### Defect formation energy, outward shift of the neighbours and maximum shift of a host atom for point defects in crystals that contain hafnium

The defect formation energy, outward shift of the neighbours and maximum shift of a host atom of 13 point defects in crystals that contain hafnium were calculated with MACE-MPA-0 in MACE and are listed below.

```
crystal,crystal structure,defect,defect formation energy (eV),mean outward shift of neighbours (Å),max. shift of a host atom (Å)
Zr4HfO10,I4/m,"Hf-on-Zr antisite, cell of 45 atoms",-0.60,-0.02,0.023
HfPd3,P6_3/mmc,"Hf vacancy (site 2 of 2), cell of 31 atoms",4.58,-0.01,0.073
HfTaAlC,P-3m1,"Al-on-Ta antisite, cell of 32 atoms",1.95,-0.01,0.038
ZrHfTiN3,I4mm,"Hf-on-Ti antisite, cell of 30 atoms",-0.33,0.00,0.089
Hf2CO,R-3m,"C vacancy, cell of 27 atoms",2.53,0.01,0.110
Zr3HfN4,C2/m,"N vacancy (next to 2 Hf and 4 Zr), cell of 31 atoms",3.14,0.04,0.061
Hf2SnC,P6_3/mmc,"C vacancy, cell of 31 atoms",3.30,0.04,0.043
ZrHfTi4N6,C2/m,"Ti vacancy (site 1 of 2), cell of 23 atoms",3.41,0.07,0.089
HfTi3O8,Cm,"Hf-on-Ti antisite (site 3 of 3), cell of 36 atoms",-1.49,0.08,0.117
ZrHfTi2O8,P2,"O vacancy (site 2 of 4), cell of 23 atoms",5.32,0.11,0.203
ZrHf2TiO8,Pm,"O vacancy (next to 1 Hf and 2 Zr), cell of 23 atoms",4.98,0.19,0.328
Zr2HfSnS8,C2/m,"S vacancy (next to 1 Hf, 1 Sn and 1 Zr), cell of 23 atoms",1.23,0.20,0.406
HfMoCN,P-6,"Mo vacancy (3-fold site), cell of 35 atoms",1.98,0.41,0.411
```

In most cases, the crystal with the larger maximum shift of a host atom also has the larger outward shift of the neighbours. The Hf-on-Ti antisite in ZrHfTiN3 and the N vacancy in Zr3HfN4 go against this. The Hf-on-Ti antisite in ZrHfTiN3 has the larger maximum shift of a host atom (0.089 Å against 0.061 Å), yet its outward shift of the neighbours is smaller: 0.00 Å against 0.04 Å.

The Hf vacancy in HfPd3 and the C vacancy in Hf2SnC also depart from the tendency: the maximum shift of a host atom of the Hf vacancy in HfPd3, 0.073 Å, is larger than that of the C vacancy in Hf2SnC, 0.043 Å, but the outward shift of the neighbours of the Hf vacancy in HfPd3, −0.01 Å, is smaller than that of the C vacancy in Hf2SnC, 0.04 Å. The S vacancy in Zr2HfSnS8 and the Mo vacancy in HfMoCN have nearly the same maximum shift of a host atom (0.406 Å and 0.411 Å) but clearly different outward shifts of the neighbours: 0.20 Å and 0.41 Å.

The defects are neutral, and their energies are for atoms exchanged with the pure elements.